# Crystals that contain sodium: minimum direct gap, mean nearest-neighbour distance and effective electron mass

Here you find 13 crystals that contain sodium with their minimum direct gap, mean nearest-neighbour distance and effective electron mass, all calculated with PBE using CP2K 2026.2.

| crystal | structure | minimum direct gap (eV) | mean nearest-neighbour distance (Å) | electron mass (mₑ) |
|---|---|---|---|---|
| NaBiSeS | R3m | 1.5 | 2.91 | 0.20 |
| NaLiSe | half-Heusler | 2.3 | 2.83 | 0.25 |
| NaHfCuN2 | P-4m2 | 0.9 | 2.21 | 0.29 |
| Na3ClO | Pm-3m | 2.0 | 2.47 | 0.36 |
| NaLiS2 | P6_3/mmc | 0.9 | 2.46 | 0.38 |
| NaSr3BiO6 | R-3c | 2.0 | 2.29 | 0.43 |
| NaLi6BiO6 | R-3m | 1.3 | 2.05 | 0.47 |
| Na2ZrAlBO6 | R3m | 3.0 | 1.79 | 0.49 |
| K2NaAlF6 | Fm-3m | 6.8 | 2.11 | 0.54 |
| NaYF4 | R-3m | 6.8 | 2.28 | 0.57 |
| NaYS2 | R-3m | 3.2 | 2.80 | 0.58 |
| Na2Li3F5 | I4/mmm | 6.7 | 2.03 | 0.75 |
| Na2MgC2O6 | R-3 | 4.6 | 1.57 | 1.17 |

The largest mean nearest-neighbour distance in the table belongs to NaBiSeS (2.91 Å), the smallest to Na2MgC2O6 (1.57 Å). Crystals with a larger effective electron mass mostly have a smaller mean nearest-neighbour distance.

There are exceptions, such as NaYS2 and NaHfCuN2: NaYS2 has the larger effective electron mass (0.58 mₑ against 0.29 mₑ), yet its mean nearest-neighbour distance is larger (2.80 Å against 2.21 Å). Another pair that breaks the pattern is NaYF4 and NaLi6BiO6. Of the two, NaYF4 has the larger effective electron mass (0.57 mₑ against 0.47 mₑ), but its mean nearest-neighbour distance of 2.28 Å is larger than the 2.05 Å found for NaLi6BiO6.